This table holds the mean nearest-neighbour distance and bulk modulus of 13 crystals of space group P3m1. The numbers come from PBEsol calculations run in VASP 6.6.1.

```
crystal,mean nearest-neighbour distance (Å),bulk modulus (GPa)
ZrNb3C2N2,2.210,304
MgZnCd2O4,2.041,112
Sc2CS,2.195,83
ScAgS2,2.477,80
GaIn2As2N,2.291,73
AlTlAsP,2.449,63
Zn3CdSe4,2.465,60
Ga2In2SbAsP2,2.494,60
BaInAuAs2,2.771,53
Pb3TeSeS,3.037,52
LiAlS2,2.229,43
GaIn5Sb6,2.778,43
NaLi5Sb2,2.758,27
```

The bulk modulus spans from 27 GPa for NaLi5Sb2 to 304 GPa for ZrNb3C2N2. Crystals with a larger mean nearest-neighbour distance tend to have a lower bulk modulus. Take ScAgS2 and LiAlS2. The mean nearest-neighbour distance of ScAgS2 is larger (2.477 Å vs. 2.229 Å), but its bulk modulus is higher (80 GPa vs. 43 GPa). This goes against the trend. Similar mean nearest-neighbour distance does not mean similar bulk modulus. ZrNb3C2N2 has 2.210 Å and LiAlS2 has 2.229 Å. But the bulk modulus is 304 GPa for ZrNb3C2N2 and 43 GPa for LiAlS2.